## Table of density of states near the Fermi level, density and volume per atom for crystals that contain magnesium

This table gives calculated values of the density of states near the Fermi level, density and volume per atom for 10 crystals that contain magnesium. All values come from SCAN calculations run in GPAW.

| crystal | structure | DOS within 0.2 eV of the Fermi level (states/eV per atom) | density (g/cm³) | volume per atom (Å³) |
|---|---|---|---|---|
| LaMg | CsCl type | 1.02 | 4.3 | 31.3 |
| MgSn | rock salt | 0.58 | 4.6 | 25.8 |
| LaMg3 | Fm-3m | 0.47 | 3.3 | 26.3 |
| LiMgSn | half-Heusler | 0.41 | 3.8 | 21.6 |
| MgAl | R-3m | 0.40 | 2.2 | 19.3 |
| MgAl | CsCl type | 0.36 | 2.2 | 19.4 |
| MgCuSn | half-Heusler | 0.33 | 5.9 | 19.3 |
| Mg2Pt | antifluorite | 0.28 | 6.8 | 19.8 |
| YMg2SbC | P4/mmm | 0.10 | 4.6 | 19.4 |
| YMg2AsC | P4mm | 0.07 | 4.0 | 18.6 |

With 1.02 states/eV per atom, the density of states near the Fermi level of LaMg is the highest in this table. The density of states near the Fermi level of YMg2AsC, 0.07 states/eV per atom, is the lowest. Crystals with a larger volume per atom tend to have a higher density of states near the Fermi level as well. Not every pair fits. Take Mg2Pt (volume per atom 19.8 Å³, density of states near the Fermi level 0.28 states/eV per atom) and MgAl (R-3m) (volume per atom 19.3 Å³, density of states near the Fermi level 0.40 states/eV per atom): Mg2Pt has the larger volume per atom, yet its density of states near the Fermi level is lower.